## Results for crystals of space group I4/mmm: entropy at 298 K, linear thermal expansion coefficient at 300 K and elastic constant C13

This table holds calculated values of entropy at 298 K, linear thermal expansion coefficient at 300 K and elastic constant C13 for 8 crystals of space group I4/mmm. The calculations used PBEsol and were run in VASP 6.6.1.

```
crystal   entropy at 298 K (J/(K·mol of atoms))  linear thermal expansion at 300 K (×10⁻⁶/K)  C13 (GPa)
BaZn2Si2                                   33.9                                         14.3       47.2
InPd3                                      38.0                                         12.0      161.7
BaPd2P2                                    38.2                                         19.1       79.9
LuCu2Si2                                   29.4                                         11.1       97.5
SrPd2P2                                    34.5                                         15.2       90.8
LaOs2Si2                                   30.1                                          6.7      106.3
Ca2Bi                                      42.4                                         18.0       17.0
Hf2Cu                                      41.1                                          8.5      103.7
```

The elastic constant C13 and the linear thermal expansion coefficient at 300 K tend to move in opposite directions. Where the elastic constant C13 is higher, the linear thermal expansion coefficient at 300 K is mostly smaller. Compare InPd3 and Hf2Cu: the elastic constant C13 is 161.7 GPa for InPd3 and 103.7 GPa for Hf2Cu, while the linear thermal expansion coefficient at 300 K is 12.0 ×10⁻⁶/K and 8.5 ×10⁻⁶/K. Against the tendency, the linear thermal expansion coefficient at 300 K of InPd3 is larger. Crystals that contain palladium (3 in the table) reach a mean elastic constant C13 of 110.8 GPa, compared with 74.3 GPa for the rest. Of all entries, InPd3 has the highest elastic constant C13, 161.7 GPa, and Ca2Bi the lowest, 17.0 GPa.